**Calculated formation energy, maximum atomic spin moment and volume per atom of crystals of space group R3**

Listed here are 12 crystals of space group R3 together with their formation energy, maximum atomic spin moment and volume per atom. The calculations used PBE+U as implemented in VASP. Mean atomic masses come straight from the formulas, not from the calculations. Not every crystal listed is known to be makeable. Calculations of this kind cannot decide that, and some exist only on paper.

| crystal | formation energy (eV/atom) | max. spin moment of an atom (μB) | mean atomic mass (u) | volume per atom (Å³) |
|---|---|---|---|---|
| VInNi2O6 | -1.771 | 1.8 | 37.91 | 10.87 |
| ZnNiSn2O6 | -1.824 | 1.8 | 45.75 | 11.73 |
| Mn2CoMoO6 | -1.874 | 4.6 | 36.08 | 11.47 |
| Cr2FeBiO6 | -1.958 | 4.2 | 46.48 | 11.65 |
| Mn2FeWO6 | -2.023 | 4.6 | 44.56 | 11.83 |
| V3SbO6 | -2.187 | 2.6 | 37.06 | 11.66 |
| NbCrSnO6 | -2.205 | 1.2 | 39.96 | 13.67 |
| VCr3O6 | -2.398 | 2.9 | 30.29 | 10.38 |
| NbVMnO6 | -2.424 | 4.7 | 32.75 | 13.19 |
| Ti2CoNiO6 | -2.621 | 2.7 | 30.94 | 10.46 |
| Ca3Co3B4O12 | -2.639 | 2.7 | 24.19 | 12.16 |
| Ti2FeNiO6 | -2.665 | 3.7 | 30.63 | 10.63 |

As a rule, the entries with a higher formation energy are also those with a higher mean atomic mass. The trend does not hold for VInNi2O6 and Cr2FeBiO6. Although the formation energy of VInNi2O6 is higher (-1.771 eV/atom versus -1.958 eV/atom), its mean atomic mass is lower (37.91 u versus 46.48 u). The formation energy is highest for VInNi2O6 and lowest for Ti2FeNiO6, at -1.771 eV/atom and -2.665 eV/atom respectively.